For 11 crystals of space group Cm we compute the mean nearest-neighbour distances with PBE, using the unnamed plane-wave code, and collect the results in the table below. Unlike the other columns, the mean atomic mass requires no calculation, since the formula determines it.

\begin{tabular}{lrr}
\hline
crystal & mean nearest-neighbour distance (Å) & mean atomic mass (u) \\
\hline
SnPb3TeSe3 & 2.97 & 138 \\
Sc2Sn2Te5 & 2.94 & 107 \\
In4BrCl3 & 2.91 & 81 \\
MnFe4Pd11 & 2.70 & 91 \\
Sn4TeSe2S5 & 2.66 & 77 \\
Cd4Hg2Se5S & 2.65 & 106 \\
SiGe3 & 2.44 & 61 \\
GeSn2C & 2.37 & 81 \\
Ca2Mg4AsN3 & 2.27 & 29 \\
ZrWAs2O2 & 2.15 & 76 \\
Ga3InAsPN2 & 2.12 & 57 \\
\hline
\end{tabular}

Crystals with a larger mean nearest-neighbour distance mostly have a higher mean atomic mass as well. Compare In4BrCl3 with Cd4Hg2Se5S. The mean nearest-neighbour distance of In4BrCl3 is larger (2.91 Å against 2.65 Å), while its mean atomic mass is lower (81 u against 106 u). The mean nearest-neighbour distance spans a range from 2.12 Å for Ga3InAsPN2 to 2.97 Å for SnPb3TeSe3.